**Crystals that contain nitrogen: shear modulus, transverse speed of sound and formation energy**

The table below lists the shear modulus, transverse speed of sound and formation energy of 15 crystals that contain nitrogen. I calculated all values with SevenNet-0 in SevenNet.

\begin{tabular}{lrrrr}
\hline
crystal & structure & shear modulus (GPa) & transverse speed of sound (km/s) & formation energy (eV/atom) \\
\hline
Sr2TiN2F2 & I4/mmm & 41 & 3.0 & -2.2218 \\
Ti2INF2 & Pmmm & 49 & 3.2 & -2.0368 \\
Hf2SN2 & P-3m1 & 49 & 2.3 & -1.8053 \\
YSc4Al2N7 & Cm & 107 & 4.9 & -1.6172 \\
Ti4CN3 & C2/m & 154 & 5.4 & -1.6068 \\
Hf2TiCN2 & P-3m1 & 128 & 3.4 & -1.5404 \\
Ti3CN2 & P-3m1 & 154 & 5.5 & -1.5183 \\
Hf2TeN2 & P-3m1 & 50 & 2.2 & -1.4658 \\
Zr2SeN & R-3m & 62 & 3.0 & -1.4623 \\
Zr7VN8 & P-3m1 & 91 & 3.7 & -1.2828 \\
YScAlInN4 & Cm & 90 & 4.0 & -1.0888 \\
Hf3TaW2N6 & P-6 & 58 & 2.1 & -0.9264 \\
Al3GaIn2N6 & P1 & 87 & 4.1 & -0.7825 \\
Fe2CoRhN & P4/mmm & 44 & 2.3 & -0.0231 \\
InN & rock salt & 68 & 2.9 & 0.2490 \\
\hline
\end{tabular}

No crystal in the table has a formation energy above that of InN (0.2490 eV/atom) or below that of Sr2TiN2F2 (-2.2218 eV/atom). The formation energy and transverse speed of sound columns show no clear relation to each other.

With formation energy values of -1.5404 eV/atom and -1.5183 eV/atom, Hf2TiCN2 and Ti3CN2 are hard to tell apart by formation energy. Their transverse speed of sound separates them clearly, 3.4 km/s against 5.5 km/s. I split the table into the 3 crystals that contain indium and the remaining ones. Their mean formation energies are -0.5408 eV/atom and -1.4589 eV/atom.